## Data for titanium-doped crystals: change in volume per atom and distance to the site's neighbours

In the table below, 14 titanium-doped crystals are listed together with their change in volume per atom and distance to the site's neighbours, which were calculated with PET-OMAD-S using UPET 0.3.1.

```
crystal   crystal structure                                                                defect  change in volume (%)  mean distance to neighbours (Å)
Sc2C              CdI2 type                                            Ti-doped, cell of 27 atoms                 -1.58                             2.07
ZrBeB                 P-6m2                                            Ti-doped, cell of 24 atoms                 -2.03                             2.56
BaAlSiH                P3m1  Ti-doped, +0.5% biaxial strain in the (0001) plane, cell of 36 atoms                 -0.10                             1.81
Zr                      hcp                                            Ti-doped, cell of 36 atoms                 -0.70                             3.12
ZrHfV4                F-43m                                            Ti-doped, cell of 24 atoms                 -1.05                             2.99
Ta2Si                I4/mcm                                            Ti-doped, cell of 24 atoms                 -0.28                             2.99
ScInN2                 R-3m                                            Ti-doped, cell of 32 atoms                 -1.52                             2.17
ZrHfN2               P4/mmm                                            Ti-doped, cell of 32 atoms                 -0.84                             2.25
MgBi2O6            P4_2/mnm                                            Ti-doped, cell of 36 atoms                 -2.12                             1.98
Ta5NbC6                P2/m                                            Ti-doped, cell of 24 atoms                 -0.75                             2.20
MoN                 WC type                                            Ti-doped, cell of 36 atoms                 -0.41                             2.15
Hf2CO                  R-3m                                            Ti-doped, cell of 28 atoms                 -1.12                             2.26
TaWSi4                 C2/m                                            Ti-doped, cell of 36 atoms                 -0.32                             2.64
HfTaNbC3               P3m1                                            Ti-doped, cell of 24 atoms                 -1.47                             2.22
```

No consistent connection is found between the change in volume per atom and the distance to the site's neighbours of the crystals listed. Taken together, the 3 crystals that contain silicon give a mean change in volume per atom of -0.23 %, the remaining ones a mean of -1.24 %.